Results for crystals of three elements: band gap, mean nearest-neighbour distance and maximum zone-centre phonon frequency without LO shift

Listed below are 8 crystals of three elements with their band gap, mean nearest-neighbour distance and maximum zone-centre phonon frequency without LO shift. All values were calculated with r2SCAN in VASP.

```
crystal            band gap (eV)  mean nearest-neighbour distance (Å)  max. phonon at Γ, no LO shift (cm⁻¹)
TlBiSe2 (R-3m)              0.46                               3.0468                                 147.9
In4Sb3N (P-43m)             0.00                               2.4768                                 394.9
LaRu2Si2 (I4/mmm)           0.00                               2.5589                                 396.5
InSiP (R3m)                 1.13                               2.4224                                 467.8
VPb2O4 (I4/mmm)             0.00                               2.1227                                 535.8
Sc3InN4 (P-6m2)             1.67                               2.1549                                 606.1
HgPbO2 (R-3m)               1.31                               2.1303                                 628.5
ThOs2B2 (Fddd)              0.00                               2.2526                                 811.8
```

Of all crystals listed, ThOs2B2 has the highest maximum zone-centre phonon frequency without LO shift, at 811.8 cm⁻¹, and TlBiSe2 the lowest, at 147.9 cm⁻¹. A tendency can be seen for the maximum zone-centre phonon frequency without LO shift to be lower where the mean nearest-neighbour distance is larger. This does not hold for ThOs2B2 and VPb2O4. The mean nearest-neighbour distance of ThOs2B2 is larger (2.2526 Å against 2.1227 Å), but its maximum zone-centre phonon frequency without LO shift is higher, at 811.8 cm⁻¹ against 535.8 cm⁻¹.